# Computed minimum direct gap, density and volume per atom of crystals that contain nitrogen

The table contains 13 crystals that contain nitrogen together with their minimum direct gap, density and volume per atom, which were calculated with PW91 in VASP.

```
crystal,minimum direct gap (eV),density (g/cm³),volume per atom (Å³)
AlBN2 (P-4m2),3.09,3.335,8.19
BN (zinc blende),8.81,3.464,5.95
ScAl2GaN4 (P-42m),3.25,3.926,11.88
ScAl3N4 (Pm-3m),2.10,4.028,9.38
AlN (rock salt),5.47,4.042,8.42
YAl2InN4 (P-42m),1.78,4.780,13.62
YAlGa2N4 (Pm),2.09,4.981,12.98
Ge3N4 (P6_3/m),1.62,4.999,13.00
AlIn2N3 (Cmc2_1),0.89,5.922,13.96
ScInN2 (P4/mmm),0.68,6.323,12.33
GaInN2 (P-4m2),0.20,6.395,13.80
Sn3N4 (I-43d),0.23,6.396,15.29
Hf5GeN8 (F-43m),0.72,9.948,12.84
```

At the top end, the minimum direct gap of BN was 8.81 eV. At the bottom end was GaInN2, with a minimum direct gap of 0.20 eV. When the crystals were compared, those with a larger minimum direct gap mostly had a lower density.

The trend was broken by AlN and AlBN2: although the minimum direct gap of AlN (5.47 eV) was larger than that of AlBN2 (3.09 eV), its density (4.042 g/cm³) was higher than that of AlBN2 (3.335 g/cm³). Splitting the table into the 4 crystals that contain indium and the rest gave a mean minimum direct gap of 0.89 eV for the first group and 3.04 eV for the second.